# Computed density, shear modulus and Debye temperature for crystals that contain platinum

The table holds 10 crystals that contain platinum with their density, shear modulus and Debye temperature, all calculated with SevenNet-l3i5 using SevenNet.

```
crystal,structure,density (g/cm³),shear modulus (GPa),elastic Debye temperature (K)
Pt4Si5Ge3,P-43m,9.387,13.43,159
LaPt2Si2,I4/mmm,10.473,35.80,235
PdPt2RuSi4,Pm,9.804,39.50,274
Al7Co4NiPt2,Pm,8.238,47.62,348
Al3NiPt,P3m1,7.397,48.91,349
Al4CoNiPt2,Pm,9.495,49.82,323
Ni5Pt,C2/m,11.419,68.88,361
NiPt2Ir2,C2/m,19.196,82.98,286
MnCoNiPt,Pmm2,12.037,85.29,380
MnCo9Pt2,P-3m1,11.604,91.52,411
```

I see a tendency for the shear modulus to be higher where the density is higher. One exception is LaPt2Si2: its density is higher than that of Al3NiPt (10.473 g/cm³ against 7.397 g/cm³), yet its shear modulus is lower (35.80 GPa against 48.91 GPa).

Of all rows, NiPt2Ir2 shows the highest density, at 19.196 g/cm³. The lowest density belongs to Al3NiPt, at 7.397 g/cm³. Averaged over the 3 crystals that contain aluminium, the density is 8.377 g/cm³. For the rest it is 11.989 g/cm³.